Calculated minimum direct gap and mean nearest-neighbour distance for crystals of space group R-3m

The table holds calculated minimum direct gap and mean nearest-neighbour distance. It covers 8 crystals of space group R-3m. The calculations used WC in GPAW. The mean atomic mass is taken directly from the formula.

```
crystal  minimum direct gap (eV)  mean atomic mass (u)  mean nearest-neighbour distance (Å)
RbLaS2                      2.71                 72.12                               3.0022
YInN2                       1.94                 57.94                               2.3719
ScInN2                      2.56                 46.95                               2.2614
YGaN2                       1.90                 46.66                               2.2519
YAlN2                       2.06                 35.98                               2.2018
Li4NCl                      1.74                 12.87                               2.0883
GaAgO2                      1.81                 52.40                               2.0290
InCuO2                      0.74                 52.59                               1.9223
```

- There is a positive tendency. Where the minimum direct gap is larger, the mean nearest-neighbour distance is mostly larger too.
- Not every pair fits. For ScInN2 the minimum direct gap is 2.56 eV and the mean nearest-neighbour distance is 2.2614 Å. For YInN2 they are 1.94 eV and 2.3719 Å. The mean nearest-neighbour distance of ScInN2 is smaller, although its minimum direct gap is larger.
- One element moves down its group in the series YAlN2 2.2018 Å, YGaN2 2.2519 Å, YInN2 2.3719 Å. The mean nearest-neighbour distance increases at every step.